The workflow computed distance to the site's neighbours and change in volume per atom for 20 point defects in crystals that contain silicon. It used PBE as the method and VASP 6.6.1 as the program. The results are collected in the following table.

| crystal | crystal structure | defect | mean distance to neighbours (Å) | change in volume (%) |
|---|---|---|---|---|
| Si3Ge3N8 | P-6 | B-doped, cell of 28 atoms | 1.62 | -2.3 |
| WSi2C3 | P3m1 | N-doped, cell of 48 atoms | 1.93 | -0.5 |
| TaSiC2 | P6_3mc | 4.17% N | 1.98 | -0.5 |
| Si4SnC5 | I-4m2 | Sb-doped, cell of 50 atoms | 2.11 | -0.1 |
| Si3GeO8 | Pmmm | 4.17% Cl | 2.15 | 6.3 |
| Ni7Si4 | P-6m2 | 8.33% Al | 2.30 | 0.8 |
| Si3C | P3m1 | 11.1% P | 2.36 | 3.8 |
| CoSi2 | fluorite | 6.25% Ge | 2.36 | 1.0 |
| SiC | Imm2 | Sn-doped, cell of 30 atoms | 2.44 | 6.6 |
| Ni3Si | Cu3Au type | Zn-doped, cell of 32 atoms | 2.52 | 0.8 |
| Cr3Si | Pm-3n | 12.5% Ga | 2.55 | 0.6 |
| TiSi2 | Cmcm | 12.5% Ga, +1.5% biaxial strain in the (010) plane | 2.65 | 0.8 |
| NiPt3Si4 | Pm | 8.33% Ga | 2.67 | 0.7 |
| Si3Ge7Sn2 | P3m1 | 25% In | 2.68 | -0.2 |
| Co4SiGe3 | R3 | 25% Zn, +1% biaxial strain in the (0001) plane | 2.68 | 4.5 |
| ZrHfTi2Si4 | Pm | 6.25% As | 2.69 | 0.4 |
| Ni3PtSi4 | R3 | 6.25% Al | 2.69 | 0.1 |
| NbWSi4 | C2/m | 8.33% Ga | 2.69 | 1.2 |
| W4Si7Ge | Pm | 7.14% In | 2.74 | 2.8 |
| ZrPtSi | Pnma | 25% Ti | 3.02 | -2.2 |

No clear tendency links the distance to the site's neighbours to the change in volume per atom in these data. The distance to the site's neighbours is almost equal for TiSi2 with 12.5% Ga (2.65 Å) and Co4SiGe3 with 25% Zn (2.68 Å). The change in volume per atom, however, is 0.8 % for the first and 4.5 % for the second. The distance to the site's neighbours is largest for ZrPtSi with 25% Ti (3.02 Å) and smallest for B-doped Si3Ge3N8 (1.62 Å). Consider the 3 crystals that contain platinum. Their distance to the site's neighbours averages 2.79 Å. The remaining crystals average 2.38 Å.